Table of density and Poisson's ratio for crystals that contain iodine

The density and Poisson's ratio given here for 6 crystals that contain iodine were calculated, with r2SCAN as the method and GPAW as the code.

| crystal | structure | density (g/cm³) | Poisson's ratio |
|---|---|---|---|
| TlPbI3 | cubic perovskite | 5.31 | 0.3338 |
| CsPbI3 | P4/mbm | 4.84 | 0.3162 |
| CsPbI3 | cubic perovskite | 4.68 | 0.2974 |
| CsCdI3 | cubic perovskite | 4.86 | 0.2895 |
| KI | rock salt | 3.12 | 0.2766 |
| CsGeI3 | cubic perovskite | 4.67 | 0.2415 |

In most cases, the crystal with the higher Poisson's ratio also has the higher density. Against the tendency, the density of CsPbI3 (P4/mbm) is lower than that of CsCdI3 (4.84 g/cm³ against 4.86 g/cm³), even though CsPbI3 (P4/mbm) has the higher Poisson's ratio (0.3162 against 0.2895). Of all entries, TlPbI3 has the highest density (5.31 g/cm³), while KI has the lowest (3.12 g/cm³).